# Results on effective electron mass and minimum direct gap for crystals of space group Cm that contain oxygen

The table below lists the effective electron mass and minimum direct gap of 8 crystals of space group Cm that contain oxygen, as calculated with LDA in CP2K. The structures used here were relaxed beforehand with PBE.

| crystal | electron mass (mₑ) | minimum direct gap (eV) |
|---|---|---|
| MgZn2CdO4 | 0.14 | 0.67 |
| GaInO3 | 0.16 | 0.99 |
| AlGaIn2O6 | 0.21 | 1.31 |
| MgZn2O3 | 0.21 | 1.33 |
| AlGa2InO6 | 0.24 | 1.91 |
| MgSnBi2O6 | 0.69 | 2.84 |
| Cd4B3SbO10 | 0.86 | 2.53 |
| LaY5O9 | 1.04 | 3.85 |

Of the crystals in the table, LaY5O9 has the largest effective electron mass, at 1.04 mₑ, and MgZn2CdO4 the smallest, at 0.14 mₑ. The table shows a tendency for minimum direct gap and effective electron mass to increase together, though not without exceptions. MgSnBi2O6 and Cd4B3SbO10 form an exception: the larger minimum direct gap belongs to MgSnBi2O6 (2.84 eV, compared with 2.53 eV), whereas its effective electron mass (0.69 mₑ) is smaller than that of Cd4B3SbO10 (0.86 mₑ). The 3 crystals that contain indium have a mean effective electron mass of 0.20 mₑ, compared with 0.59 mₑ for the others.